### A look at defect formation energy, outward shift of the neighbours and maximum shift of a host atom across point defects in crystals that contain mercury

This table lists defect formation energy, outward shift of the neighbours and maximum shift of a host atom for 14 point defects in crystals that contain mercury, all calculated with MACE-MPA-0 in MACE.

```
crystal,crystal structure,defect,defect formation energy (eV),mean outward shift of neighbours (Å),max. shift of a host atom (Å)
Hg,P6/mmm,"Hg vacancy (14-fold site), cell of 26 atoms",0.1,0.0,0.203
Na6HgSb,P-6m2,"Sb-on-Na antisite (site 2 of 2), cell of 24 atoms",-1.0,-0.1,1.161
CaHg,Cmmm,"Ca-on-Hg antisite, +1% biaxial strain in the (110) plane, cell of 32 atoms",2.5,0.2,0.221
ZnHgSeS,P3m1,"Zn-on-Hg antisite (site 4 of 4), cell of 48 atoms",-1.3,-0.2,0.225
Be3CdHgSe5,Imm2,"Se-on-Hg antisite, cell of 50 atoms",1.3,0.1,0.295
Cd2Hg2Te3Se,R3m,"Cd vacancy (next to 4 Te), cell of 31 atoms",1.5,-0.2,0.230
ZnFe2HgSb4,P-3m1,"Zn-on-Sb antisite (site 3 of 4), cell of 48 atoms",0.5,-0.1,0.184
Cd4Hg2Te5S,P3m1,"Hg-on-Te antisite (site 4 of 5), cell of 36 atoms",1.9,0.1,0.108
Zn4Cd3HgSe8,R3m,"Zn vacancy (site 2 of 2), cell of 31 atoms",2.2,-0.1,0.324
Cd5Hg2Te6Se,Imm2,"Cd-on-Hg antisite, cell of 28 atoms",-0.6,0.0,0.010
Cd2HgSeS2,P3m1,"Se-on-Hg antisite, +1.6% biaxial strain in the (0001) plane, cell of 24 atoms",1.4,0.1,0.186
Hg2SeS,P3m1,"Hg-on-Se antisite, −3% biaxial strain in the (0001) plane, cell of 36 atoms",1.4,0.3,0.381
Li3Mg3Hg2,P-6m2,"Li vacancy, cell of 23 atoms",0.8,0.0,0.178
Ba2Ca2Cu3HgO8,P4/mmm,"Cu-on-Ca antisite, cell of 32 atoms",6.4,0.0,0.178
```

- The largest maximum shift of a host atom in the table belongs to the Sb-on-Na antisite in Na6HgSb, at 1.161 Å, and the smallest to the Cd-on-Hg antisite in Cd5Hg2Te6Se, at 0.010 Å.
- If you try to line up maximum shift of a host atom against outward shift of the neighbours here, no pattern really shows up.
- With maximum shift of a host atom at 0.221 Å and 0.225 Å, the Ca-on-Hg antisite in CaHg and the Zn-on-Hg antisite in ZnHgSeS are practically twins there, but not in outward shift of the neighbours, where they have 0.2 Å and -0.2 Å.

The defect energies are for neutral defects, with atoms exchanged with the pure elements.